## Crystals that contain oxygen: elastic constant C12 and elastic constant C11

In this section we turn to 10 crystals that contain oxygen, whose elastic constant C12 and elastic constant C11 were calculated with PBEsol using the unnamed plane-wave code and are set out in the table below.

```json
[
  {"crystal": "Sn2PbO4", "structure": "P4_2/mbc", "C12 (GPa)": 47, "C11 (GPa)": 50},
  {"crystal": "KCuO", "structure": "I4/mmm", "C12 (GPa)": 28, "C11 (GPa)": 62},
  {"crystal": "Mg2ZrO4", "structure": "I-42d", "C12 (GPa)": 57, "C11 (GPa)": 90},
  {"crystal": "CrReO4", "structure": "P-43m", "C12 (GPa)": 79, "C11 (GPa)": 96},
  {"crystal": "SrCaO2", "structure": "P4/mmm", "C12 (GPa)": 65, "C11 (GPa)": 190},
  {"crystal": "Li2HfWO6", "structure": "P4/m", "C12 (GPa)": 110, "C11 (GPa)": 225},
  {"crystal": "ZrCdO3", "structure": "R3c", "C12 (GPa)": 157, "C11 (GPa)": 295},
  {"crystal": "LiOsO3", "structure": "R-3c", "C12 (GPa)": 123, "C11 (GPa)": 337},
  {"crystal": "Al3InO6", "structure": "R3", "C12 (GPa)": 160, "C11 (GPa)": 406},
  {"crystal": "NbO", "structure": "Pm-3m", "C12 (GPa)": 103, "C11 (GPa)": 587}
]
```

Comparing the elastic constant C12 with the elastic constant C11, one finds that the two mostly rise together, a higher elastic constant C12 going with a higher elastic constant C11 in most of the table. A departure from this tendency is seen for ZrCdO3 and NbO. Of the two, ZrCdO3 has the higher elastic constant C12, 157 GPa compared with 103 GPa, whereas its elastic constant C11, 295 GPa, is lower than the 587 GPa of NbO.